Calculated density, volume per atom and formation energy of crystals of space group P3m1

Here we compare 7 crystals of space group P3m1 in terms of their density, volume per atom and formation energy. The values were computed with MACE-MPA-0, using MACE. It should be kept in mind that the mean atomic mass follows from the formula alone and is not a computed result.

| crystal | density (g/cm³) | volume per atom (Å³) | formation energy (eV/atom) | mean atomic mass (u) |
|---|---|---|---|---|
| LaTiO3 | 5.745 | 13.6 | -3.050 | 47 |
| Cd8SeS7 | 4.662 | 26.8 | -0.644 | 75 |
| Ta2CN | 12.366 | 13.0 | -0.460 | 97 |
| Cd3HgTe2S2 | 5.634 | 31.6 | -0.434 | 107 |
| AlGa4In3Sb8 | 5.257 | 32.1 | -0.142 | 102 |
| CaZn5CdNi5 | 7.116 | 15.0 | -0.125 | 64 |
| GeC | 5.676 | 12.4 | 0.371 | 42 |

Knowing the formation energy of a crystal here tells us little about its mean atomic mass, since the two do not appear to be related in any clear way. Of the crystals in the table, GeC has the highest formation energy, at 0.371 eV/atom, and LaTiO3 the lowest, at -3.050 eV/atom.